**Calculated maximum atomic spin moment and gap between filled and empty levels of point defects in crystals that contain magnesium**

This exercise uses 8 point defects in crystals that contain magnesium. Their maximum atomic spin moment and gap between filled and empty levels come from calculations with r2SCAN in VASP.

| crystal | crystal structure | defect | max. spin moment of an atom (μB) | gap between filled and empty levels (eV) |
|---|---|---|---|---|
| MgGeO3 | R-3 | Na-doped, cell of 40 atoms | 0.10 | 0.000 |
| MgAlInO4 | Imma | Hg-doped, cell of 28 atoms | 0.17 | 0.000 |
| MgSe | R3m | far pair of P dopants, cell of 24 atoms | 0.31 | 0.000 |
| MgS | P6_3mc | Mg vacancy (site 3 of 4), cell of 63 atoms | 0.39 | 0.464 |
| Mg2ZnCdO4 | Cm | Zn vacancy, cell of 31 atoms | 0.43 | 0.000 |
| MgSc2GeO6 | P2_1/c | N-doped, cell of 40 atoms | 0.57 | 1.865 |
| MgZnSiO4 | Cm | Ga-doped, cell of 28 atoms | 0.65 | 0.182 |
| Mg2ZnO3 | P-6m2 | 8.33% Cu | 0.66 | 1.377 |

The maximum atomic spin moment of Ga-doped MgZnSiO4 is 0.65 μB, close to the 0.66 μB of Mg2ZnO3 with 8.33% Cu. The gap between filled and empty levels, however, is 0.182 eV for Ga-doped MgZnSiO4 and 1.377 eV for Mg2ZnO3 with 8.33% Cu. There is a trend. A larger maximum atomic spin moment tends to go with a larger gap between filled and empty levels. The Zn vacancy in Mg2ZnCdO4 has a larger maximum atomic spin moment than the Mg vacancy in MgS (0.43 μB against 0.39 μB). Yet its gap between filled and empty levels is smaller: 0.000 eV against 0.464 eV.